All values below come from PBE calculations in VASP 6.6.1 and give the elastic constant C33, volume per atom and Young's modulus of 9 crystals that contain gallium.

```
crystal     structure  C33 (GPa)  volume per atom (Å³)  Young's modulus (GPa)
AlGa2SbAs2      I-4m2       87.8                  25.7                   87.5
ZnAlGaSe4         I-4       61.1                  25.0                   58.7
GaIn2P3         I-4m2       98.5                  24.5                   91.2
Ga3In3AsP5       P3m1      133.1                  24.1                   91.1
Ga2TlP3         I-4m2      102.6                  23.1                   98.6
Al2Ga3InP6       P3m1      155.1                  21.7                  112.7
SrGa2Pd2       I4/mmm       77.4                  20.8                   38.2
GaBP2            P3m1      291.5                  16.0                  188.3
Al2GaInN4       P-4m2      236.8                  12.1                  232.9
```

The largest volume per atom belongs to AlGa2SbAs2 (25.7 Å³), the smallest to Al2GaInN4 (12.1 Å³). As a rule, where the volume per atom is larger, the elastic constant C33 is lower. Exceptions exist, among them Ga3In3AsP5 and SrGa2Pd2. The volume per atom of Ga3In3AsP5 is larger (24.1 Å³ versus 20.8 Å³), while its elastic constant C33 is higher (133.1 GPa versus 77.4 GPa).